Band gaps computed for crystals of space group I-4

Calculated quantities: band gaps. Set: 20 crystals of space group I-4. Method: r2SCAN. Program: VASP 6.6.1. Structural relaxation was performed separately, with PBEsol. Mean atomic mass is listed for reference. It is determined by the formula and not by the calculations.

| crystal | band gap (eV) | mean atomic mass (u) |
|---|---|---|
| Cu2SnPbTe4 | 0.00 | 120 |
| Cu2HgSnSe4 | 0.00 | 95 |
| LiZnPTe4 | 0.62 | 88 |
| ZnIn2Se4 | 1.47 | 87 |
| LiIn2AgSe4 | 1.27 | 83 |
| Ga2CuAgSe4 | 0.57 | 78 |
| GaCu2BSe4 | 1.37 | 65 |
| BaSrCaReS6 | 0.00 | 64 |
| ZnAl2Se4 | 2.91 | 62 |
| SrCaHfSnO6 | 4.97 | 52 |
| AlBiO4 | 2.11 | 50 |
| Cr2AgBiO8 | 1.40 | 46 |
| HfSiGeSnO8 | 3.40 | 44 |
| SiGeSn2O8 | 2.28 | 39 |
| ScNbGe2O8 | 3.41 | 34 |
| AlPS4 | 2.56 | 31 |
| MgAl2GeN4 | 3.62 | 26 |
| LiAlGeO4 | 4.72 | 24 |
| LiZnPO4 | 4.87 | 24 |
| TiSi5N8 | 3.11 | 21 |

Mean atomic mass and band gap tend to move in opposite directions in this table. The tendency does not hold for SrCaHfSnO6 compared with AlPS4. Although the mean atomic mass of SrCaHfSnO6 is higher (52 u against 31 u), its band gap, 4.97 eV, is larger than the 2.56 eV of AlPS4.